## Overview of the calculated Young's modulus, volume per atom and Debye temperature of crystals of space group C2/m

For 8 crystals of space group C2/m, the Young's modulus, volume per atom and Debye temperature were calculated with MACE-MPA-0. The calculations were performed with MACE, and the results are collected in the table.

| crystal | Young's modulus (GPa) | volume per atom (Å³) | elastic Debye temperature (K) |
|---|---|---|---|
| Ca10ZnCdO12 | 151.89 | 13.73 | 544 |
| Pt2W3Si4 | 217.32 | 14.40 | 335 |
| Zr3CN2 | 401.43 | 12.46 | 687 |
| Nb3Mo4 | 230.45 | 16.62 | 394 |
| Co7Cu | 242.67 | 11.05 | 484 |
| Fe3Pt2 | 152.48 | 13.79 | 286 |
| Sc3AlN4 | 360.98 | 10.77 | 884 |
| Ba4TaGaO8 | 125.53 | 16.35 | 352 |

The Debye temperature is highest for Sc3AlN4 (884 K) and lowest for Fe3Pt2 (286 K). The Debye temperatures and volumes per atom in the table are broadly anticorrelated: crystals with a higher Debye temperature mostly show a smaller volume per atom. Counter to this tendency, the volume per atom of Nb3Mo4 (16.62 Å³) is larger than that of Fe3Pt2 (13.79 Å³), even though the Debye temperature of Nb3Mo4 is higher (394 K vs 286 K).